### Maximum gap near the Fermi level, change in volume per atom and distance to the site's neighbours of point defects in crystals that contain calcium

Data: maximum gap near the Fermi level, change in volume per atom and distance to the site's neighbours of 10 point defects in crystals that contain calcium, each value calculated in the unnamed plane-wave code with PBE.

```json
[
  {"crystal": "BaCa3Zn2N4", "crystal structure": "Amm2", "defect": "O-doped, cell of 30 atoms", "max. gap near the Fermi level (eV)": 0.22, "change in volume (%)": 0.007, "mean distance to neighbours (Å)": 1.87},
  {"crystal": "CaSb2O6", "crystal structure": "P-31m", "defect": "4.17% N", "max. gap near the Fermi level (eV)": 1.39, "change in volume (%)": 0.536, "mean distance to neighbours (Å)": 2.09},
  {"crystal": "CaClF", "crystal structure": "P6_3/mmc", "defect": "Sc-doped, cell of 24 atoms", "max. gap near the Fermi level (eV)": 5.09, "change in volume (%)": 1.192, "mean distance to neighbours (Å)": 2.14},
  {"crystal": "Ca2SnO4", "crystal structure": "Pbam", "defect": "Bi-doped, cell of 28 atoms", "max. gap near the Fermi level (eV)": 1.37, "change in volume (%)": 2.409, "mean distance to neighbours (Å)": 2.27},
  {"crystal": "CaO", "crystal structure": "I4/mmm", "defect": "Y-doped, +3% biaxial strain in the (001) plane, cell of 32 atoms", "max. gap near the Fermi level (eV)": 3.42, "change in volume (%)": -0.251, "mean distance to neighbours (Å)": 2.36},
  {"crystal": "Ca2Be4As3P", "crystal structure": "Cm", "defect": "Se-doped, cell of 50 atoms", "max. gap near the Fermi level (eV)": 0.67, "change in volume (%)": -0.004, "mean distance to neighbours (Å)": 2.42},
  {"crystal": "CaHgGeSe3", "crystal structure": "P-6", "defect": "In-doped, cell of 36 atoms", "max. gap near the Fermi level (eV)": 0.63, "change in volume (%)": -0.718, "mean distance to neighbours (Å)": 2.53},
  {"crystal": "RbCa2AsSe", "crystal structure": "I-4m2", "defect": "Cl-doped, cell of 25 atoms", "max. gap near the Fermi level (eV)": 0.22, "change in volume (%)": 0.059, "mean distance to neighbours (Å)": 2.74},
  {"crystal": "SrCaTi2O6", "crystal structure": "I-42m", "defect": "Na-doped, cell of 40 atoms", "max. gap near the Fermi level (eV)": 2.20, "change in volume (%)": -0.463, "mean distance to neighbours (Å)": 2.78},
  {"crystal": "KCaCO3F", "crystal structure": "P-6m2", "defect": "Na-doped, cell of 28 atoms", "max. gap near the Fermi level (eV)": 4.34, "change in volume (%)": -2.359, "mean distance to neighbours (Å)": 2.80}
]
```

In the table, Na-doped KCaCO3F has the largest distance to the site's neighbours, at 2.80 Å, and O-doped BaCa3Zn2N4 has the smallest distance to the site's neighbours, at 1.87 Å. Crystals with a larger distance to the site's neighbours mostly have a smaller change in volume per atom. Bi-doped Ca2SnO4 and O-doped BaCa3Zn2N4 run against this tendency. Bi-doped Ca2SnO4 has the larger distance to the site's neighbours, 2.27 Å against 1.87 Å, but its change in volume per atom, 2.409 %, is larger than the 0.007 % of O-doped BaCa3Zn2N4. The same deviation also occurs for Cl-doped RbCa2AsSe and Y-doped CaO. With 2.74 Å, Cl-doped RbCa2AsSe has the larger distance to the site's neighbours of the two (Y-doped CaO: 2.36 Å), yet its change in volume per atom of 0.059 % is larger than the -0.251 % of Y-doped CaO.